We calculated the effective hole mass and minimum direct gap of 14 crystals of space group Fm-3m with PBE in CP2K 2026.2, and the results are listed below. The structures used here come from an earlier relaxation with PBEsol. The mean atomic mass is fixed by the formula, so it is not a calculated result like the rest.

| crystal | mean atomic mass (u) | hole mass (mₑ) | minimum direct gap (eV) |
|---|---|---|---|
| KNa2TlF6 | 40.3 | 1.9 | 3.731 |
| Ca2ZrPbO6 | 47.5 | 1.3 | 2.965 |
| Ba2YNbO6 | 55.2 | 1.3 | 3.012 |
| Sr2HfPbO6 | 65.7 | 1.3 | 2.799 |
| Sr2HfSnO6 | 56.8 | 1.2 | 4.104 |
| Ba2ZrHfO6 | 64.0 | 1.1 | 3.342 |
| Ca6SnO8 | 32.5 | 1.0 | 3.254 |
| LaYGa2O6 | 46.3 | 0.8 | 2.948 |
| LaLuAl2O6 | 46.4 | 0.8 | 3.220 |
| LaYSc2O6 | 41.4 | 0.7 | 2.486 |
| LaScAl2O6 | 33.4 | 0.7 | 1.756 |
| Cs3Sb | 130.1 | 0.7 | 1.147 |
| Na2LiAlH6 | 8.6 | 0.6 | 2.910 |
| Ti2SnPbO6 | 51.8 | 0.4 | 1.242 |

A larger minimum direct gap mostly goes with a larger effective hole mass here, although the trend is not strict. Not every crystal fits, though. LaLuAl2O6 has a larger minimum direct gap than Sr2HfPbO6 (3.220 eV against 2.799 eV), yet a smaller effective hole mass (0.8 mₑ against 1.3 mₑ). Of all the crystals in the table, Sr2HfSnO6 has the largest minimum direct gap at 4.104 eV, while Cs3Sb has the smallest minimum direct gap at 1.147 eV.